## Calculated net spin moment per atom, degree of spin polarisation near the Fermi level and density of states near the Fermi level for crystals that contain ruthenium

Calculated with LDA in SIESTA: net spin moment per atom, degree of spin polarisation near the Fermi level and density of states near the Fermi level of 15 crystals that contain ruthenium. The crystal structures were relaxed beforehand with PBE. No calculation went into the mean atomic mass. It is taken from the formula.

```
crystal                    net moment per atom (μB)  mean atomic mass (u)  degree of spin polarisation (%)  DOS within 0.2 eV of the Fermi level (states/eV per atom)
Fe2PdRu (P4/mmm)                              1.176                    80                             0.64                                                        1.1
FeRu (Cmmm)                                   1.609                    78                             1.51                                                        1.4
Co2IrRu (P4/mmm)                              0.349                   103                             5.29                                                        1.5
SrRu2PbO6 (P4mm)                              0.218                    59                             9.26                                                        0.8
MgRuO3 (R-3)                                  0.069                    35                             9.50                                                        0.9
Co2Ru (C2/m)                                  0.712                    73                            11.07                                                        1.6
SrRuO3 (cubic perovskite)                     0.229                    47                            12.72                                                        0.8
SrRuO3 (I4/mcm)                               0.293                    47                            14.94                                                        0.7
CoRuB (Fmmm)                                  0.427                    57                            22.90                                                        1.1
Sr2TiRuO6 (I4/m)                              0.175                    42                            26.52                                                        0.4
TiRuO4 (Cmmm)                                 0.139                    35                            34.08                                                        0.6
MnCo2RuSn2 (P-3m1)                            0.864                    85                            49.94                                                        0.5
Sr2ZrRuO6 (I4/m)                              0.199                    46                            76.03                                                        0.3
Sr2RuSnO6 (Fm-3m)                             0.201                    49                            76.83                                                        0.5
Sr2RuSnO6 (I4/m)                              0.200                    49                            96.64                                                        0.5
```

Degree of spin polarisation near the Fermi level and density of states near the Fermi level tend to move in opposite directions. A higher degree of spin polarisation near the Fermi level usually comes with a lower density of states near the Fermi level. Co2Ru and Fe2PdRu go against this. Co2Ru has the higher degree of spin polarisation near the Fermi level (11.07 % against 0.64 %), yet its density of states near the Fermi level is higher: 1.6 states/eV per atom against 1.1 states/eV per atom. 96.64 % for Sr2RuSnO6 (I4/m) is the highest degree of spin polarisation near the Fermi level listed. The lowest is 0.64 %, for Fe2PdRu. Averaged over the 3 crystals that contain tin, the degree of spin polarisation near the Fermi level comes to 74.47 %. Over the others it comes to 18.70 %.